The table below lists the calculated defect formation energy and outward shift of the neighbours of 11 point defects in crystals that contain tantalum. All values were obtained with SevenNet-l3i5 in SevenNet.

\begin{tabular}{lrrrr}
\hline
crystal & crystal structure & defect & defect formation energy (eV) & mean outward shift of neighbours (Å) \\
\hline
YTaO4 & P2/c & O vacancy (3-fold site), cell of 23 atoms & 6.88 & 0.023 \\
TaFeSb & half-Heusler & Sb-on-Fe antisite, cell of 24 atoms & 4.24 & 0.241 \\
TaNb3P4 & C2 & Nb vacancy (site 2 of 2), cell of 31 atoms & 2.88 & -0.043 \\
TaNbW2 & Pmmm & Ta vacancy, cell of 31 atoms & 2.62 & -0.101 \\
TaNbVN3 & P3m1 & Ta vacancy, cell of 23 atoms & 2.53 & 0.099 \\
TaCu & R-3m & Ta vacancy, cell of 31 atoms & 1.90 & -0.064 \\
Ta2WMoN4 & P3m1 & W-on-Ta antisite (site 2 of 2), cell of 32 atoms & 1.70 & 0.002 \\
ZrTaN2 & P-6m2 & Ta-on-Zr antisite, cell of 36 atoms & 1.35 & -0.019 \\
TaNbC2 & R-3m & C vacancy, cell of 27 atoms & 0.26 & 0.096 \\
TaC & NiAs type & C vacancy, cell of 35 atoms & 0.15 & 0.059 \\
TaMo & R-3m & Mo-on-Ta antisite (next to 2 Mo and 6 Ta), cell of 32 atoms & 0.09 & -0.031 \\
\hline
\end{tabular}

The largest outward shift of the neighbours in the table belongs to the Sb-on-Fe antisite in TaFeSb (0.241 Å), and the smallest belongs to the Ta vacancy in TaNbW2 (−0.101 Å). Within this table, the defect formation energy and the outward shift of the neighbours show no clear relation to each other. The defects studied carry no charge, and their energies are for atoms exchanged with the pure elements.